# Computed density and volume per atom of crystals of three elements

Calculated here with PBE in the unnamed plane-wave code: density and volume per atom of 18 crystals of three elements, one row per crystal. Mean atomic mass comes from the chemical formula, not from the calculations. Densities here are likely slightly too low, since PBE usually gives volumes slightly larger than measured.

```
crystal,structure,mean atomic mass (u),density (g/cm³),volume per atom (Å³)
K2SiB2,P6/mmm,26,2.2,18.9
Al3BN2,P4_2/mnm,20,2.5,13.2
LiMg6Mo,R-3,31,2.5,20.5
Al3BN2,Cmc2_1,20,2.8,11.8
Sc3Al13N16,Cm,22,3.2,11.3
CaTi2N2,P3m1,33,4.1,13.3
ZnBe2O3,P3m1,22,4.2,8.6
MgCd3Se4,I-42m,85,4.8,29.0
Ga3InAs4,Pmm2,78,5.2,25.1
In2SbAs,I-42d,107,5.4,32.9
ScNb2O3,Cmmm,46,5.4,14.3
Zn2SbO4,I4/mmm,45,5.6,13.3
CdHgS2,P-4m2,94,5.9,26.4
NbCuP2,P-6m2,55,5.9,15.3
PdIrSi4,P4/mmm,68,7.2,15.9
HfWSi3,C222,89,7.6,19.6
W3Sn2P,P6/mmm,137,11.1,20.5
TaW2Ge3,P6_3/mcm,128,13.0,16.3
```

The highest density in the table belongs to TaW2Ge3 (13.0 g/cm³), the lowest density to K2SiB2 (2.2 g/cm³). Sorting by density roughly sorts by mean atomic mass as well, with a higher density usually meaning a higher mean atomic mass. Not every pair follows the tendency. The density of PdIrSi4 is higher than that of In2SbAs (7.2 g/cm³ versus 5.4 g/cm³), while its mean atomic mass of 68 u is lower than the 107 u of In2SbAs. In2SbAs is less dense than PdIrSi4 even though its atoms are heavier. The reason is that they take up more room, 32.9 Å³ per atom against 15.9 Å³. Mean density: 10.6 g/cm³ for the 3 crystals that contain tungsten, 4.5 g/cm³ for all others.